## Table of lattice parameter c, mean nearest-neighbour distance and lattice parameter b for crystals of space group Ccce

The table lists the lattice parameter c, mean nearest-neighbour distance and lattice parameter b of 8 crystals of space group Ccce, calculated with PBE in VASP.

| crystal | c (Å) | mean nearest-neighbour distance (Å) | b (Å) |
|---|---|---|---|
| AuBi4 | 6.8523 | 2.981 | 13.3352 |
| AuSb4 | 6.6137 | 2.842 | 12.9450 |
| In4Ag | 6.4543 | 2.906 | 12.5792 |
| In4Au | 6.5466 | 2.903 | 12.3875 |
| In4Cu | 6.3491 | 2.781 | 12.1386 |
| AuSn4 | 6.5625 | 2.909 | 11.9889 |
| CuSn4 | 6.3969 | 2.797 | 11.9200 |
| PtSn4 | 6.5320 | 2.832 | 11.5851 |

No crystal in the table has a mean nearest-neighbour distance above that of AuBi4, which is 2.981 Å, and none has one below that of In4Cu, which is 2.781 Å. As a tendency, a larger lattice parameter c goes with a larger mean nearest-neighbour distance. A few crystals may depart from it. An exception can be seen in AuSb4 and In4Ag. With a lattice parameter c of 6.6137 Å against 6.4543 Å, AuSb4 has the larger lattice parameter c, and still its mean nearest-neighbour distance is smaller: 2.842 Å against 2.906 Å for In4Ag. Along the series In4Cu 2.781 Å, In4Ag 2.906 Å, In4Au 2.903 Å, where one element moves down its group, the mean nearest-neighbour distance does not change in one direction throughout.